## Calculated bulk modulus, shear modulus and minimum direct gap for crystals that contain oxygen

The bulk modulus, shear modulus and minimum direct gap of 14 crystals that contain oxygen were calculated with HSE06 in the unnamed plane-wave code and are gathered in the table that follows.

\begin{tabular}{lrrrr}
\hline
crystal & structure & bulk modulus (GPa) & shear modulus (GPa) & minimum direct gap (eV) \\
\hline
CO2 & I-42d & 161.16 & 140.7 & 10.424 \\
YScO3 & Pmn2\_1 & 154.69 & 55.7 & 3.826 \\
Ti2N2O & I4/mmm & 190.42 & 52.8 & 2.139 \\
Y2O3 & P-3m1 & 151.45 & 49.7 & 6.080 \\
ZnO & wurtzite & 144.72 & 46.9 & 2.508 \\
MgTa2O6 & C2/m & 122.21 & 44.8 & 6.189 \\
Zr2N2O & I4/mmm & 161.31 & 43.2 & 3.066 \\
Ba2AgSbO6 & I4/m & 112.03 & 41.5 & 2.245 \\
BaSrO2 & P-3m1 & 80.69 & 37.0 & 4.196 \\
AsNO & I2\_12\_12\_1 & 45.40 & 32.0 & 4.700 \\
Ca2AuBrO2 & R-3m & 59.98 & 24.2 & 4.072 \\
GeO2 & I-42d & 28.79 & 20.5 & 5.991 \\
TiO2 & Fd-3m & 103.92 & 19.4 & 5.007 \\
Rb2O & antifluorite & 26.53 & 9.2 & 3.296 \\
\hline
\end{tabular}

Crystals with a higher bulk modulus tend to have a higher shear modulus as well, though the trend is not strict. Not every pair follows it, however. For Zr2N2O the bulk modulus is 161.31 GPa and for Y2O3 it is 151.45 GPa, so Zr2N2O has the higher bulk modulus, but its shear modulus of 43.2 GPa is lower than the 49.7 GPa found for Y2O3. Of the crystals in the table, Ti2N2O has the highest bulk modulus, at 190.42 GPa, and Rb2O has the lowest, at 26.53 GPa. The crystals CO2 and Zr2N2O have nearly the same bulk modulus, 161.16 GPa and 161.31 GPa, but their shear modulus differs clearly, at 140.7 GPa and 43.2 GPa.